This table covers 10 point defects in crystals that contain tin. It shows the density of states near the Fermi level, distance to the site's neighbours and change in volume per atom of each. The values were computed with r2SCAN+D3(BJ), using VASP.

\begin{tabular}{lrrrrr}
\hline
crystal & crystal structure & defect & DOS within 0.4 eV of the Fermi level (states/eV per atom) & mean distance to neighbours (Å) & change in volume (\%) \\
\hline
SnO & P4/nmm & 12.5\% Sb & 0.104 & 2.1078 & -3.93 \\
NbSn2S6 & P-3m1 & P-doped, cell of 36 atoms & 0.213 & 2.4694 & -0.04 \\
Si3Ge3Sn4 & Imm2 & 25\% As & 0.203 & 2.4917 & -3.12 \\
GeSn & P-3m1 & 25\% P & 0.180 & 2.5311 & -1.25 \\
Si3Sn2Pb3 & P3m1 & 16.7\% P & 0.195 & 2.6280 & 0.70 \\
TiSnSe3S & Pm & 16.7\% As & 0.269 & 2.6374 & 6.47 \\
Ge3Sn2 & Cm & 12.5\% In & 0.109 & 2.7385 & -0.55 \\
SnTeS & P3m1 & Sb-doped, cell of 24 atoms & 0.394 & 2.8369 & 1.12 \\
Pt2SnSe6 & P-3m1 & 4.17\% Sb & 0.190 & 2.8612 & -1.27 \\
Sn2Te2SeS & P3m1 & 25\% Bi & 0.332 & 2.9145 & 0.73 \\
\hline
\end{tabular}

- Crystals with a larger change in volume per atom mostly have a higher density of states near the Fermi level as well. This is a tendency, not a strict rule.
- Ge3Sn2 with 12.5% In and Si3Ge3Sn4 with 25% As go against this tendency. Ge3Sn2 with 12.5% In has the larger change in volume per atom, -0.55 % against -3.12 %. Yet its density of states near the Fermi level is lower, 0.109 states/eV per atom against 0.203 states/eV per atom.
- The highest density of states near the Fermi level belongs to Sb-doped SnTeS, with 0.394 states/eV per atom. The lowest belongs to SnO with 12.5% Sb, with 0.104 states/eV per atom.